## On the minimum optical phonon frequency and maximum zone-centre phonon frequency without LO shift of crystals that contain titanium

For 11 crystals that contain titanium, the minimum optical phonon frequency and maximum zone-centre phonon frequency without LO shift were calculated in SevenNet 0.13.0 with SevenNet-0, and the table collects the results.

```json
[
  {"crystal": "Ti6CN5", "structure": "C2/m", "min. optical phonon at Γ (cm⁻¹)": 152.16, "max. phonon at Γ, no LO shift (cm⁻¹)": 592},
  {"crystal": "Zr2HfTi3N6", "structure": "C2/m", "min. optical phonon at Γ (cm⁻¹)": 108.07, "max. phonon at Γ, no LO shift (cm⁻¹)": 558},
  {"crystal": "Ti4NbN5", "structure": "R-3m", "min. optical phonon at Γ (cm⁻¹)": 98.83, "max. phonon at Γ, no LO shift (cm⁻¹)": 610},
  {"crystal": "HfTiNb2Si8", "structure": "P2", "min. optical phonon at Γ (cm⁻¹)": 81.84, "max. phonon at Γ, no LO shift (cm⁻¹)": 336},
  {"crystal": "Ba2SrTi3O9", "structure": "Amm2", "min. optical phonon at Γ (cm⁻¹)": 63.06, "max. phonon at Γ, no LO shift (cm⁻¹)": 761},
  {"crystal": "TiNi2Sb", "structure": "P6_3/mmc", "min. optical phonon at Γ (cm⁻¹)": 40.04, "max. phonon at Γ, no LO shift (cm⁻¹)": 188},
  {"crystal": "TiMnZnO4", "structure": "Imma", "min. optical phonon at Γ (cm⁻¹)": -104.13, "max. phonon at Γ, no LO shift (cm⁻¹)": 603},
  {"crystal": "TiSnSeO2", "structure": "Pmm2", "min. optical phonon at Γ (cm⁻¹)": -121.09, "max. phonon at Γ, no LO shift (cm⁻¹)": 830},
  {"crystal": "Sr2TiPbO6", "structure": "Fm-3m", "min. optical phonon at Γ (cm⁻¹)": -159.13, "max. phonon at Γ, no LO shift (cm⁻¹)": 772},
  {"crystal": "Sc3Ti2N3O4", "structure": "I-4m2", "min. optical phonon at Γ (cm⁻¹)": -248.29, "max. phonon at Γ, no LO shift (cm⁻¹)": 882},
  {"crystal": "SrTiAl2O6", "structure": "I-42m", "min. optical phonon at Γ (cm⁻¹)": -252.07, "max. phonon at Γ, no LO shift (cm⁻¹)": 807}
]
```

As a tendency, crystals with a higher minimum optical phonon frequency showed a lower maximum zone-centre phonon frequency without LO shift. A counterexample was Ti6CN5 compared with TiNi2Sb. Its minimum optical phonon frequency of 152.16 cm⁻¹ exceeded the 40.04 cm⁻¹ of TiNi2Sb, but its maximum zone-centre phonon frequency without LO shift of 592 cm⁻¹ was higher than the 188 cm⁻¹ of TiNi2Sb. Another pair that did not follow the tendency was Ba2SrTi3O9 and TiMnZnO4. Ba2SrTi3O9 had the higher minimum optical phonon frequency (63.06 cm⁻¹ versus −104.13 cm⁻¹), but its maximum zone-centre phonon frequency without LO shift was higher, at 761 cm⁻¹ against 603 cm⁻¹. At the top of the range in maximum zone-centre phonon frequency without LO shift stood Sc3Ti2N3O4 with 882 cm⁻¹, and at the bottom TiNi2Sb with 188 cm⁻¹.

Where the table showed a negative phonon frequency, this stood for an imaginary frequency, and the structure was therefore not stable in this form. These results did not establish that all the crystals can be made, and some of them exist only on paper.